The mean nearest-neighbour distance and ionisation energy reported here for 9 films with (10-11) faces are calculated values. I obtained them with PBE, as implemented in VASP 6.6.1, and list them in the table.

| crystal | crystal structure | film | mean nearest-neighbour distance (Å) | ionisation energy (eV) |
|---|---|---|---|---|
| Al2O3(10-11) | R-3c | 7.9 Å | 1.7825 | 7.3 |
| AlGaO3(10-11) | R-3 | 12.2 Å | 1.8477 | 7.1 |
| LiNbO3(10-11) | R-3 | 4.3 Å | 1.8648 | 7.1 |
| NaSbO3(10-11) | R-3 | 4.5 Å | 2.0053 | 6.4 |
| In2O3(10-11) | R-3c | 9.2 Å | 2.0868 | 6.6 |
| Lu2O3(10-11) | P-3m1 | 10.9 Å | 2.0984 | 2.1 |
| CaZn2Sb2(10-11) | P-3m1 | 10.4 Å | 2.7589 | 4.0 |
| Te(10-11) | P3_121 | 9.5 Å | 2.8835 | 4.5 |
| BaMg2Sb2(10-11) | P-3m1 | 7.4 Å | 2.9083 | 4.5 |

In this set, the ionisation energy is highest for Al2O3(10-11) and lowest for Lu2O3(10-11), at 7.3 eV and 2.1 eV respectively. I observe a general tendency for the mean nearest-neighbour distance to be smaller in crystals whose ionisation energy is higher, with some exceptions. The trend breaks down for BaMg2Sb2(10-11) relative to Lu2O3(10-11). Its ionisation energy is higher, at 4.5 eV against 2.1 eV, but its mean nearest-neighbour distance is larger, at 2.9083 Å against 2.0984 Å. The 6 crystals that contain oxygen have a mean ionisation energy of 6.1 eV, compared with 4.3 eV for the remaining ones.